### Table of c-axis lattice thermal conductivity at 300 K, density, estimated Vickers hardness and longitudinal speed of sound for crystals that contain aluminium

Using VASP, I obtained the c-axis lattice thermal conductivity at 300 K, density, estimated Vickers hardness and longitudinal speed of sound of 14 crystals that contain aluminium at the PBEsol level. These calculated values are listed in the table.

| crystal | structure | c-axis lattice thermal conductivity at 300 K (W/(m K)) | density (g/cm³) | estimated Vickers hardness (GPa) | longitudinal speed of sound (km/s) |
|---|---|---|---|---|---|
| AlBN2 | P3m1 | 40.7 | 3.3 | 21.38 | 11.52 |
| AlN | R3m | 164.7 | 3.2 | 18.13 | 10.56 |
| AlBP2 | R3m | 58.2 | 2.6 | 10.83 | 8.82 |
| AlBSbAs | R3m | 7.8 | 4.7 | 8.07 | 5.71 |
| AlGa2As2P | P3m1 | 25.6 | 4.4 | 6.72 | 5.54 |
| Al3AsP2 | P-4m2 | 26.3 | 2.8 | 6.58 | 7.03 |
| Al2GaAs3 | I-4m2 | 28.1 | 4.2 | 6.13 | 5.45 |
| AlAs | wurtzite | 57.7 | 3.7 | 5.74 | 5.77 |
| AlGa2InAs4 | I-42m | 16.9 | 5.0 | 5.60 | 4.80 |
| AlGa2Sb2P | P3m1 | 16.1 | 4.7 | 5.28 | 4.76 |
| Al2SbP | P3m1 | 16.5 | 3.5 | 5.13 | 5.64 |
| AlGaSbAs | R3m | 22.8 | 4.7 | 4.91 | 4.65 |
| AlGa4Sb5 | R3m | 22.0 | 5.3 | 4.64 | 4.20 |
| Al3Ga2InSb6 | P3m1 | 9.0 | 4.9 | 4.01 | 4.17 |

I observe a general tendency for the c-axis lattice thermal conductivity at 300 K to be lower in crystals whose density is higher, with some exceptions. This does not hold for AlGa4Sb5 and AlBSbAs. Although AlGa4Sb5 has the higher density (5.3 g/cm³ against 4.7 g/cm³), its c-axis lattice thermal conductivity at 300 K (22.0 W/(m K)) is higher than that of AlBSbAs (7.8 W/(m K)). In this set, the c-axis lattice thermal conductivity at 300 K is highest for AlN and lowest for AlBSbAs, at 164.7 W/(m K) and 7.8 W/(m K) respectively.